**Point defects in crystals that contain germanium: maximum gap near the Fermi level and defect formation energy**

The table lists maximum gap near the Fermi level and defect formation energy for 7 point defects in crystals that contain germanium. All values were calculated with PBE in GPAW 26.7.0.

```
crystal	crystal structure	defect	max. gap near the Fermi level (eV)	defect formation energy (eV)
SiGe	zinc blende	Si-on-Ge antisite, cell of 54 atoms	0.60	-0.16
GeSn3O8	Cmmm	H interstitial, cell of 25 atoms	0.76	0.42
GeSnO4	Cmmm	Sn-on-Ge antisite, cell of 24 atoms	1.06	-0.07
SiGe3O8	Immm	O vacancy (site 3 of 3), cell of 35 atoms	1.49	4.26
ZnCdGe2O6	R3	Cd vacancy, cell of 39 atoms	2.03	5.13
Ge2SiN4	I-42d	Ge-on-Si antisite, cell of 28 atoms	2.18	2.41
Si3GeO8	Cmmm	Ge-on-Si antisite (site 1 of 2), cell of 48 atoms	3.48	3.04
```

Crystals with a larger maximum gap near the Fermi level mostly have a higher defect formation energy as well. The trend is not strict. One exception is the Ge-on-Si antisite in Ge2SiN4 compared with the O vacancy in SiGe3O8. The maximum gap near the Fermi level of the Ge-on-Si antisite in Ge2SiN4 is larger (2.18 eV against 1.49 eV). Its defect formation energy, 2.41 eV, is still lower than the 4.26 eV of the O vacancy in SiGe3O8. The Cd vacancy in ZnCdGe2O6 has the highest defect formation energy in the table, at 5.13 eV. The Si-on-Ge antisite in SiGe has the lowest defect formation energy, at −0.16 eV. All defects here are neutral. Energies refer to atoms exchanged with the pure elements.